For 20 crystals of space group P-4m2, the electron mean free path at 300 K, lattice parameter a and basal-plane phonon-limited resistivity at 300 K were calculated with r2SCAN in the unnamed plane-wave code. The results follow. Mean atomic masses are taken from the formulas, not from the calculations.

| crystal | electron mean free path at 300 K (nm) | a (Å) | mean atomic mass (u) | basal-plane phonon-limited resistivity at 300 K (μΩ cm) |
|---|---|---|---|---|
| TiTaC2 | 9.60 | 3.3733 | 63.2 | 14.50 |
| TaNbC2 | 6.61 | 3.4106 | 74.5 | 17.21 |
| ZrTaC2 | 8.65 | 3.4825 | 74.0 | 17.47 |
| Zr2CuSb3 | 5.91 | 3.9262 | 101.9 | 29.35 |
| Zr2GaSb3 | 8.07 | 3.9332 | 102.9 | 22.46 |
| Zr2AlSb3 | 8.31 | 3.9394 | 95.8 | 21.99 |
| Zr2PdSb3 | 5.51 | 3.9537 | 109.0 | 27.82 |
| Ti2Al2NiCu2Pt | 4.17 | 4.2223 | 66.3 | 59.84 |
| Ti2Al2Cu2PtRh | 2.37 | 4.2944 | 71.8 | 68.70 |
| Ti2Al2Cu2PtIr | 2.21 | 4.3059 | 83.0 | 74.96 |
| Ti2Al2Cu2PdPt | 3.16 | 4.3101 | 72.3 | 75.49 |
| In2Ni2SnSb | 10.42 | 4.3913 | 97.9 | 14.18 |
| In2Cu2SnSb | 11.61 | 4.5351 | 99.5 | 11.42 |
| Al2RuMo5 | 6.12 | 4.9142 | 79.3 | 20.48 |
| VAl2Mo5 | 8.11 | 4.9390 | 73.1 | 27.64 |
| Al2WMo5 | 6.51 | 4.9392 | 89.7 | 22.00 |
| Al2W5Mo | 6.07 | 4.9778 | 133.6 | 23.52 |
| TaAl2W5 | 7.45 | 5.0052 | 144.3 | 27.10 |
| TiAl2W5 | 3.51 | 5.0055 | 127.6 | 96.43 |
| NbAl2W5 | 8.16 | 5.0138 | 133.3 | 25.50 |

In2Cu2SnSb shows the longest electron mean free path at 300 K of the set, 11.61 nm, and Ti2Al2Cu2PtIr the shortest, 2.21 nm. A longer electron mean free path at 300 K generally goes with a lower basal-plane phonon-limited resistivity at 300 K. An exception is VAl2Mo5. With a longer electron mean free path at 300 K than Al2RuMo5 (8.11 nm and 6.12 nm), it has the higher basal-plane phonon-limited resistivity at 300 K (27.64 μΩ cm and 20.48 μΩ cm). Dividing the table by whether the crystals contain platinum gives 4 crystals with a mean electron mean free path at 300 K of 2.98 nm and a remainder with a mean of 7.54 nm. Whether each of these crystals can be synthesised is not established by such calculations. Some of them exist only on paper.